# Computed density of states near the Fermi level, outward shift of the neighbours and maximum shift of a host atom of point defects in crystals that contain nitrogen

Here are density of states near the Fermi level, outward shift of the neighbours and maximum shift of a host atom for 13 point defects in crystals that contain nitrogen. The calculations used PBEsol and were carried out in VASP.

| crystal | crystal structure | defect | DOS within 0.4 eV of the Fermi level (states/eV per atom) | mean outward shift of neighbours (Å) | max. shift of a host atom (Å) |
|---|---|---|---|---|---|
| ZrTiN2 | R-3m | Ti-on-Zr antisite, cell of 28 atoms | 0.41 | -0.1 | 0.053 |
| WMoN | I-4m2 | Mo-on-W antisite, cell of 30 atoms | 0.61 | 0.0 | 0.029 |
| Ti4CN3 | R-3m | N vacancy (site 1 of 2), cell of 31 atoms | 0.36 | 0.1 | 0.066 |
| GaInSbN | R3m | N vacancy, cell of 27 atoms | 0.21 | -1.4 | 1.352 |
| Ti7WN8 | P-3m1 | Ti vacancy (site 1 of 3), cell of 31 atoms | 0.50 | 0.1 | 0.213 |
| Zr4AlInN2 | P-6m2 | Al-on-In antisite, −2% biaxial strain in the (0001) plane, cell of 32 atoms | 0.38 | 0.0 | 0.027 |
| ZrNbCN | P3m1 | Zr vacancy, cell of 35 atoms | 0.32 | 0.1 | 0.081 |
| ZrHf5N6 | P2/m | Hf vacancy (site 3 of 3), cell of 23 atoms | 0.25 | 0.1 | 0.101 |
| ZrHf4N5 | R3m | Hf vacancy (site 3 of 4), cell of 29 atoms | 0.30 | 0.3 | 0.268 |
| ZrHfTiN3 | I4mm | Hf-on-Ti antisite, cell of 30 atoms | 0.35 | 0.0 | 0.051 |
| AlBAsN | Cm | N vacancy, cell of 35 atoms | 0.16 | 0.3 | 1.242 |
| Zr3HfN4 | C2/m | N vacancy (next to 1 Hf and 5 Zr), cell of 31 atoms | 0.33 | 0.1 | 0.078 |
| ZrHfN2 | P-6m2 | Zr vacancy, cell of 35 atoms | 0.26 | 0.1 | 0.092 |

A higher density of states near the Fermi level tends to go with a smaller maximum shift of a host atom. The Ti vacancy in Ti7WN8 and the Hf-on-Ti antisite in ZrHfTiN3 run against this tendency. The density of states near the Fermi level of the Ti vacancy in Ti7WN8 is higher, at 0.50 states/eV per atom against 0.35 states/eV per atom. Yet its maximum shift of a host atom is larger, at 0.213 Å against 0.051 Å. The density of states near the Fermi level ranges from 0.16 states/eV per atom for the N vacancy in AlBAsN to 0.61 states/eV per atom for the Mo-on-W antisite in WMoN.